**Lattice parameter b, transverse speed of sound and bulk modulus for crystals of space group P1 that contain selenium**

For this exercise, 6 crystals of space group P1 that contain selenium were calculated with PET-OMat-S in UPET, and the table gives their lattice parameter b, transverse speed of sound and bulk modulus.

| crystal | b (Å) | transverse speed of sound (km/s) | bulk modulus (GPa) |
|---|---|---|---|
| GeSn2TeSe3 | 7.972 | 1.375 | 26.7 |
| Li2AlGaTe2Se2 | 7.181 | 1.950 | 30.7 |
| Li2AlGaTeSe3 | 7.102 | 2.103 | 33.4 |
| Al2TeSe2 | 6.995 | 2.098 | 23.7 |
| Pt8SeS7 | 6.537 | 2.122 | 138.4 |
| AlGaIn2SeS5 | 6.448 | 2.380 | 73.6 |

In this set, no crystal has a bulk modulus above that of Pt8SeS7 (138.4 GPa), and none has one below that of Al2TeSe2 (23.7 GPa). Crystals with a higher bulk modulus mostly have a higher transverse speed of sound as well. Check GeSn2TeSe3 and Al2TeSe2 for yourself. GeSn2TeSe3 has the higher bulk modulus (26.7 GPa, against 23.7 GPa for Al2TeSe2), yet its transverse speed of sound (1.375 km/s) is lower than that of Al2TeSe2 (2.098 km/s).